Here are 13 oxygen vacancies. Their defect formation energy and density of states near the Fermi level were calculated with PBEsol in the unnamed code.

```
crystal    crystal structure                                                    defect  defect formation energy (eV)  DOS within 0.4 eV of the Fermi level (states/eV per atom)
Zr4O                     R-3                 O vacancy (site 1 of 2), cell of 29 atoms                        −0.074                                                       0.74
TiIr2WO8                Immm  O vacancy (next to 1 Ir, 1 Ti and 1 W), cell of 23 atoms                         3.834                                                       0.23
IrBiO4                  C2/c                 O vacancy (2-fold site), cell of 35 atoms                         3.284                                                       0.56
RhIrO4                  Cmmm       O vacancy (next to 2 Ir and 1 Rh), cell of 23 atoms                         3.287                                                       0.47
Mg6ZnCrO8             P4/mmm       O vacancy (next to 2 Cr and 4 Mg), cell of 31 atoms                         5.545                                                       0.07
YWO4                    Cmmm                 O vacancy (3-fold site), cell of 23 atoms                         5.852                                                       0.41
WSiGe2O8                Cmm2                 O vacancy (site 3 of 4), cell of 23 atoms                         4.663                                                       0.23
ZnCuO2                  P3m1                 O vacancy (site 1 of 6), cell of 47 atoms                         1.674                                                       0.59
Ba2NbFeO6             P4/mmm                O vacancy (next to 2 Nb), cell of 29 atoms                         5.288                                                       0.28
LaCu7O12                Im-3                               O vacancy, cell of 39 atoms                         1.127                                                       0.48
Sr2AlMoO6              Fm-3m                               O vacancy, cell of 39 atoms                         5.728                                                       0.34
CaIrO3                  Cmcm                 O vacancy (5-fold site), cell of 29 atoms                         3.222                                                       0.50
TiIrO4                  Cmmm       O vacancy (next to 2 Ir and 1 Ti), cell of 23 atoms                         3.709                                                       0.42
```

A higher density of states near the Fermi level usually goes with a lower defect formation energy. An exception: the O vacancy in YWO4 has a higher density of states near the Fermi level than the O vacancy in TiIr2WO8 (0.41 states/eV per atom, 0.23 states/eV per atom), and still its defect formation energy is higher (5.852 eV, 3.834 eV). The defect formation energy ranges from −0.074 eV for the O vacancy in Zr4O to 5.852 eV for the O vacancy in YWO4. The defects are neutral, and their energies are for atoms exchanged with the pure elements.